A look at volume per atom, shear modulus and elastic constant C13 in crystals of space group R3

Each of the 10 crystals of space group R3 in this table comes with its volume per atom, shear modulus and elastic constant C13, as calculated with PET-MAD-S 1.6+D3(BJ) in UPET 0.3.1.

```
crystal	volume per atom (Å³)	shear modulus (GPa)	C13 (GPa)
ZrHfTiS6	21.3	26.2	11.6
Hf3Si3N8	11.4	85.3	89.2
Ru4Ge3Sn	14.9	70.9	102.0
TiPbCl6	27.6	5.0	6.8
Li2TiMoO6	9.9	59.3	59.5
Li2BiSbO6	10.7	88.3	86.5
Ru4SiGe3	13.8	71.3	92.6
YSbI6	41.7	6.4	4.6
Ru4Si3Ge	13.2	73.5	105.1
Hg3SeS2	26.9	12.0	40.3
```

A larger volume per atom mostly comes with a lower shear modulus. The trend does not hold for Ru4Si3Ge and Li2TiMoO6. With 13.2 Å³ against 9.9 Å³, Ru4Si3Ge is the one whose volume per atom is larger, but its shear modulus is higher (73.5 GPa against 59.3 GPa). YSbI6 has the largest volume per atom in the table, at 41.7 Å³, and Li2TiMoO6 the smallest, at 9.9 Å³.